Calculated work function and density of states near the Fermi level for films with (11-20) faces

For 10 films with (11-20) faces the work function and density of states near the Fermi level were computed with r2SCAN+SOC, using the unnamed code, and the results are listed below. For the structures themselves, a relaxation with PBE was done first, and these calculations start from it.

\begin{tabular}{lrrrr}
\hline
crystal & crystal structure & film & work function (eV) & DOS within 0.2 eV of the Fermi level (states/eV per atom) \\
\hline
MgZr3Hf2(11-20) & – & 10 Å, Mg at the surface & 3.3 & 0.899 \\
Zr2Nb3N5(11-20) & – & 8 Å, Zr at the surface & 3.7 & 0.622 \\
Cu2TeSe(11-20) & P-6m2 & 10.1 Å & 5.2 & 0.549 \\
ZnSiSb2(11-20) & R3m & 6.4 Å & 5.0 & 0.525 \\
TaN(11-20) & WC type & 7.4 Å & 4.6 & 0.488 \\
AuPdSn2(11-20) & P-3m1 & 6.3 Å & 4.3 & 0.470 \\
TaW2N3(11-20) & P-6m2 & 8.7 Å & 4.5 & 0.429 \\
TaMoCN(11-20) & P3m1 & 7.3 Å & 3.8 & 0.364 \\
In2BSb2P(11-20) & P3m1 & 6.3 Å & 4.2 & 0.187 \\
Ag2F(11-20) & CdI2 type & 7.6 Å & 4.3 & 0.114 \\
\hline
\end{tabular}

The largest work function in the table belongs to Cu2TeSe(11-20) (5.2 eV), and the smallest to MgZr3Hf2(11-20) (3.3 eV). I could not see any consistent connection between the work functions and the densities of states near the Fermi level in this set.